### Change in volume per atom, distance to the site's neighbours, maximum atomic spin moment and gap between filled and empty levels in point defects in crystals that contain germanium, calculated values

Below are 8 point defects in crystals that contain germanium. For each, the table gives change in volume per atom, distance to the site's neighbours, maximum atomic spin moment and gap between filled and empty levels as calculated with r2SCAN+D3(BJ) in the unnamed code.

```json
[
  {"crystal": "Mg2SiGeN4", "crystal structure": "P2_1", "defect": "Bi-doped, cell of 32 atoms", "change in volume (%)": 4.134, "mean distance to neighbours (Å)": 2.44, "max. spin moment of an atom (μB)": 0.12, "gap between filled and empty levels (eV)": 0.69},
  {"crystal": "CaGe2O5", "crystal structure": "Pbam", "defect": "In-doped, cell of 32 atoms", "change in volume (%)": 3.852, "mean distance to neighbours (Å)": 2.10, "max. spin moment of an atom (μB)": 0.24, "gap between filled and empty levels (eV)": 0.00},
  {"crystal": "GeSe2", "crystal structure": "I-42d", "defect": "Bi-doped, cell of 48 atoms", "change in volume (%)": 1.736, "mean distance to neighbours (Å)": 2.72, "max. spin moment of an atom (μB)": 0.14, "gap between filled and empty levels (eV)": 0.20},
  {"crystal": "Hf3Ge3N8", "crystal structure": "Imm2", "defect": "C-doped, cell of 28 atoms", "change in volume (%)": 1.356, "mean distance to neighbours (Å)": 2.15, "max. spin moment of an atom (μB)": 0.39, "gap between filled and empty levels (eV)": 0.61},
  {"crystal": "Si2GeN4", "crystal structure": "Imma", "defect": "C-doped, cell of 28 atoms", "change in volume (%)": 1.178, "mean distance to neighbours (Å)": 1.94, "max. spin moment of an atom (μB)": 0.33, "gap between filled and empty levels (eV)": 0.07},
  {"crystal": "MgGeN2", "crystal structure": "Pna2_1", "defect": "Ga-doped, cell of 32 atoms", "change in volume (%)": 0.631, "mean distance to neighbours (Å)": 1.93, "max. spin moment of an atom (μB)": 0.19, "gap between filled and empty levels (eV)": 0.00},
  {"crystal": "MgGeO3", "crystal structure": "R-3", "defect": "Cu-doped, cell of 40 atoms", "change in volume (%)": 0.110, "mean distance to neighbours (Å)": 2.11, "max. spin moment of an atom (μB)": 0.69, "gap between filled and empty levels (eV)": 0.00},
  {"crystal": "GeS2", "crystal structure": "Ibam", "defect": "Al-doped, cell of 36 atoms", "change in volume (%)": -0.561, "mean distance to neighbours (Å)": 2.26, "max. spin moment of an atom (μB)": 0.10, "gap between filled and empty levels (eV)": 0.04}
]
```

Distance to the site's neighbours and gap between filled and empty levels tend to rise together. Where the distance to the site's neighbours is larger, the gap between filled and empty levels is mostly larger. An example that breaks the trend is Cu-doped MgGeO3, whose distance to the site's neighbours of 2.11 Å is larger than the 1.94 Å of C-doped Si2GeN4, but whose gap between filled and empty levels of 0.00 eV is smaller than the 0.07 eV of C-doped Si2GeN4.